**Work function and density of states near the Fermi level of films with (001) faces**

The following table holds calculated values. It gives the work function and density of states near the Fermi level for 9 films with (001) faces. The calculations used PBE in Quantum ESPRESSO. The structures used here were not relaxed with the same method. Their relaxation had been done with PBEsol.

```
crystal,crystal structure,film,work function (eV),DOS within 0.2 eV of the Fermi level (states/eV per atom)
Ag(001),fcc,10.1 Å,4.2,0.3
TiN(001),rock salt,6.3 Å,2.8,0.4
PdGe(001),Pnma,12.4 Å,4.4,0.4
IrSi(001),Pnma,6.3 Å,4.9,0.5
TaW2(001),Fmmm,20.2 Å,4.8,0.5
Ni3Se4(001),C2/m,15.8 Å,5.1,0.6
WMo2(001),Fmmm,20.0 Å,4.5,0.7
VNi2(001),Immm,18.8 Å,4.9,1.0
Ni(001),fcc,13.9 Å,4.9,1.6
```

Where the density of states near the Fermi level is higher, the work function is usually larger too. Compare WMo2(001) with IrSi(001). The density of states near the Fermi level is higher for WMo2(001) (0.7 states/eV per atom against 0.5 states/eV per atom). The work function is smaller for WMo2(001) (4.5 eV against 4.9 eV). This runs against the tendency. The comparison of VNi2(001) with Ni3Se4(001) also runs against the tendency. The density of states near the Fermi level is 1.0 states/eV per atom for VNi2(001) and 0.6 states/eV per atom for Ni3Se4(001), so it is higher for VNi2(001). The work function is 4.9 eV for VNi2(001) and 5.1 eV for Ni3Se4(001), so it is smaller for VNi2(001). Consider the 3 crystals that contain nickel. Their work function has a mean of 5.0 eV. The other crystals have a mean work function of 4.3 eV.